**Table of mean nearest-neighbour distance and band gap for sheets that contain sulfur**

I ran WC calculations in SIESTA 5.4.2 on 16 sheets that contain sulfur to get their mean nearest-neighbour distance and band gap. The table gives the results.

| crystal | mean nearest-neighbour distance (Å) | band gap (eV) |
|---|---|---|
| ZrSn3S8 | 2.581 | 0.6 |
| Nb2WMoS8 | 2.423 | 0.0 |
| PtSnS4 | 2.431 | 1.2 |
| GeBiSbS4 | 2.653 | 0.8 |
| ZrHf2Se3S3 | 2.575 | 0.8 |
| In2SeS | 2.592 | 2.0 |
| ZrSeS | 2.598 | 0.6 |
| Re2Se3S | 2.453 | 0.0 |
| TaWSe2S2 | 2.482 | 0.0 |
| ReWSe3S | 2.461 | 0.0 |
| SnSeS | 2.695 | 0.9 |
| HfSn3S8 | 2.575 | 0.6 |
| PtS2 | 2.395 | 1.8 |
| TiSn3S8 | 2.531 | 0.4 |
| Mo2TeS3 | 2.456 | 1.4 |
| Ga8Te3SeS4 | 2.432 | 1.7 |

Knowing the mean nearest-neighbour distance of a crystal in this table tells me little about its band gap. The mean nearest-neighbour distance ranges from 2.395 Å for PtS2 to 2.695 Å for SnSeS.